Computed effective electron mass and effective hole mass of some crystals that contain magnesium

For 16 crystals that contain magnesium, the following table gives the effective electron mass and effective hole mass. All values were calculated with PBEsol, using VASP 6.6.1.

| crystal | electron mass (mₑ) | hole mass (mₑ) |
|---|---|---|
| Mg3Cd2O5 (I4/mmm) | 0.23 | 0.68 |
| YMgGaO4 (I4mm) | 0.35 | 1.49 |
| Mg5Se4S (R3m) | 0.20 | 0.60 |
| CaMg2S3 (P-3m1) | 0.47 | 0.50 |
| MgGeO2 (Pmn2_1) | 0.64 | 1.11 |
| Mg4Te3Se (P3m1) | 0.20 | 0.50 |
| MgZn2Cd3S6 (C2) | 0.16 | 0.40 |
| Mg2Sc2GaInC4 (I-42m) | 0.23 | 4.38 |
| MgZnCdO3 (Imm2) | 0.17 | 0.54 |
| La2MgO4 (I4/mmm) | 0.55 | 1.73 |
| Mg3CdSeS3 (R3m) | 0.21 | 0.56 |
| Mg7Se3S4 (R3m) | 0.23 | 0.75 |
| Mg4HgTe5 (R3m) | 0.09 | 0.21 |
| Mg5Cd6HgTe6S6 (P31m) | 0.14 | 0.28 |
| MgHfO3 (Pnma) | 0.41 | 0.80 |
| MgSc4ZnS8 (F-43m) | 0.35 | 0.48 |

By and large, effective electron mass and effective hole mass rise together in this table, with a larger effective electron mass usually meaning a larger effective hole mass. Not every pair fits, however. For CaMg2S3 and Mg2Sc2GaInC4 the effective electron mass is 0.47 mₑ and 0.23 mₑ, and the effective hole mass is 0.50 mₑ and 4.38 mₑ, so the larger effective electron mass here goes with the smaller effective hole mass. The comparison of MgSc4ZnS8 with Mg5Se4S provides a further case. For MgSc4ZnS8 the effective electron mass is 0.35 mₑ, which is larger than the 0.20 mₑ found for Mg5Se4S, and yet the effective hole mass of MgSc4ZnS8, at 0.48 mₑ, is smaller than that of Mg5Se4S, at 0.60 mₑ. No crystal in the table exceeds Mg2Sc2GaInC4 in effective hole mass, which reaches 4.38 mₑ there, and none falls below Mg4HgTe5, at 0.21 mₑ.